Here are 7 crystals that contain mercury with their Fermi velocity and density of states near the Fermi level, calculated with PBE+D3(BJ) using GPAW 26.7.0. Relaxation of the structures was done earlier, with PBEsol. The average atomic mass column needs no calculation beyond the formula itself.

| crystal | mean Fermi velocity (×10⁵ m/s) | DOS within 0.2 eV of the Fermi level (states/eV per atom) | mean atomic mass (u) |
|---|---|---|---|
| Zn2HgSn (F-43m) | 11.293 | 0.4 | 113 |
| MgHg2 (I4/mmm) | 10.487 | 0.3 | 142 |
| HgPbS2 (P4/mmm) | 7.203 | 0.2 | 118 |
| HgPbSe2 (P4/mmm) | 6.900 | 0.2 | 141 |
| BeHgS2 (P4/mmm) | 6.829 | 0.2 | 68 |
| ZnHgS2 (P4/mmm) | 6.537 | 0.3 | 83 |
| HgPbTe2 (P4/mmm) | 5.798 | 0.4 | 166 |

The highest Fermi velocity belongs to Zn2HgSn (11.293 ×10⁵ m/s), while HgPbTe2 has the lowest (5.798 ×10⁵ m/s). The mean atomic mass and the Fermi velocity don't seem to be related in any clear way here. On average, the Fermi velocity is 6.634 ×10⁵ m/s for the 3 crystals that contain lead and 8.787 ×10⁵ m/s for the others.